### Computed net spin moment per atom outside the frozen 4f shells and formation energy for crystals that contain cobalt

The table lists the net spin moment per atom outside the frozen 4f shells and formation energy of 9 crystals that contain cobalt, which we calculate with PBE in VASP.

```
crystal               net moment per atom, without frozen 4f (μB)  formation energy (eV/atom)
Sm2InCo2 (Pbam)                                               0.0                      -0.233
Tb2CoS4 (spinel)                                              0.0                      -1.710
BaPr2CoS5 (I4/mcm)                                            0.0                      -1.949
SmCo2Sn4 (Cmcm)                                               0.1                      -0.316
Er3Co2Si3 (Cmcm)                                              0.1                      -0.765
Sm2Zn4CoSn (Cmcm)                                             0.1                      -0.348
ErFe4Co5Ge4 (I4/mcm)                                          0.5                      -0.243
Dy4Mn5Co3 (P6_3/mmc)                                          0.6                      -0.007
TbMg2Co9 (P6_3/mmc)                                           1.1                      -0.069
```

Crystals with a higher formation energy tend to have a larger net spin moment per atom outside the frozen 4f shells as well, although the trend is not strict. Compared with Er3Co2Si3, Sm2InCo2 has a higher formation energy (-0.233 eV/atom against -0.765 eV/atom) but a smaller net spin moment per atom outside the frozen 4f shells (0.0 μB against 0.1 μB), contrary to the trend. The highest formation energy belongs to Dy4Mn5Co3, with -0.007 eV/atom. At the other end, the formation energy of BaPr2CoS5 is lowest, with -1.949 eV/atom.